The following table gives outward shift of the neighbours and defect formation energy for 9 point defects in crystals that contain gallium. These are calculated values, obtained with MACE at the MACE-MPA-0 level.

```
crystal,crystal structure,defect,mean outward shift of neighbours (Å),defect formation energy (eV)
Ga2SbAs,P-4m2,"Sb vacancy, cell of 31 atoms",-0.6,1.908
Ga3InP4,P-43m,"P-on-In antisite, cell of 32 atoms",-0.2,1.866
Ga2AsP,R3m,"Ga vacancy (next to 1 As and 3 P), cell of 31 atoms",-0.2,2.790
LiGaTe2,R3m,"Te vacancy (next to 1 Ga and 3 Li), cell of 27 atoms",-0.1,0.941
Al3GaO6,R3,"O vacancy (site 2 of 2), cell of 39 atoms",-0.1,6.206
Al2GaN3,Cm,"Al-on-Ga antisite (site 1 of 2), cell of 36 atoms",-0.1,-1.881
Ga2In3As3P2,R3m,"P-on-Ga antisite (next to 4 As), cell of 30 atoms",0.0,2.008
AlGaIn2O6,R3,"Ga-on-Al antisite, cell of 40 atoms",0.1,2.849
Ga6AsP5,P3m1,"As-on-Ga antisite (site 2 of 6), cell of 36 atoms",0.1,1.871
```

For defect formation energy, the extremes are the O vacancy in Al3GaO6 at 6.206 eV and the Al-on-Ga antisite in Al2GaN3 at -1.881 eV, the former being the highest and the latter the lowest in the table. The outward shift of the neighbours shows no clear dependence on the defect formation energy in these results. Although the defect formation energy of the Sb vacancy in Ga2SbAs (1.908 eV) is close to that of the As-on-Ga antisite in Ga6AsP5 (1.871 eV), their outward shifts of the neighbours differ markedly: -0.6 Å against 0.1 Å. Defect energies are given for neutral defects, with atoms exchanged with the pure elements.